## Calculated band gaps for crystals that contain hafnium

The table gives band gaps of 7 crystals that contain hafnium. These are calculated values, obtained with LDA in VASP. The input structures had already been relaxed using PBEsol. Note on the mass column: it is taken from the formula and was not calculated.

| crystal | band gap (eV) | mean atomic mass (u) |
|---|---|---|
| ZrHfO4 (Pc) | 3.870 | 55.62 |
| ZrHfO4 (Cmmm) | 3.621 | 55.62 |
| HfSnPb2O6 (P4/mmm) | 2.377 | 80.76 |
| HfWO5 (Pmn2_1) | 0.987 | 63.19 |
| HfW4C5 (R-3m) | 0.000 | 97.39 |
| Hf4Ta5NbSi6 (P3) | 0.000 | 117.51 |
| Hf5NbN6 (C2/m) | 0.000 | 89.12 |

Sorting by mean atomic mass roughly reverses the order by band gap. A higher mean atomic mass mostly means a smaller band gap. An exception: HfSnPb2O6 has a higher mean atomic mass than HfWO5 (80.76 u, 63.19 u), but a larger band gap (2.377 eV, 0.987 eV). The 4 crystals that contain oxygen have a mean band gap of 2.714 eV. The others average 0.000 eV.